Below are 6 crystals of space group I-42m that contain sulfur. For each one the lattice parameter a and refractive index at 589 nm were calculated with PBEsol, using VASP 6.6.1.

| crystal | a (Å) | refractive index at 589 nm |
|---|---|---|
| Cu2HgGeS4 | 5.46 | 3.08 |
| GaInCu2S4 | 5.40 | 2.99 |
| ZnCu2GeS4 | 5.26 | 2.97 |
| GaInAu2S4 | 5.57 | 2.90 |
| Mg2GaAgS4 | 5.68 | 2.69 |
| Mg2InAgS4 | 5.76 | 2.64 |

Mg2InAgS4 has the largest lattice parameter a in the table, 5.76 Å. The smallest lattice parameter a belongs to ZnCu2GeS4, with 5.26 Å. Sort the crystals by refractive index at 589 nm. The lattice parameter a then mostly falls. So a higher refractive index at 589 nm tends to mean a smaller lattice parameter a. The trend has exceptions. One is Cu2HgGeS4. Its refractive index at 589 nm is 3.08, above the 2.97 of ZnCu2GeS4. But its lattice parameter a, 5.46 Å, is larger than the 5.26 Å of ZnCu2GeS4.